### Table of net spin moments per atom for crystals that contain gallium

The table lists the net spin moments per atom of 10 crystals that contain gallium, calculated with LDA in FLEUR. A prior relaxation with PBEsol provided the crystal structures for these calculations. Mean atomic masses are taken from the formulas, while all other values are calculated.

```
crystal	structure	mean atomic mass (u)	net moment per atom (μB)
TiGaO3	R3c	33	0.195
MnGa4FeO8	F-43m	37	0.646
GaCo3N	Pm-3m	52	0.386
GdGaO3	R3c	55	1.400
GdGaO3	cubic perovskite	55	1.400
Mn3Ga	I4/mmm	59	0.353
Mn3Ga2Co3	P-4m2	60	1.200
GaFe6Ge2	P-62m	61	1.190
MnGa	P4/mmm	62	1.162
GaFe	CsCl type	63	0.304
```

With 62 u and 63 u, the mean atomic mass of MnGa and GaFe is almost equal. Their net spin moment per atom differs clearly, 1.162 μB for MnGa and 0.304 μB for GaFe. Sorting by mean atomic mass gives no clear order in net spin moment per atom.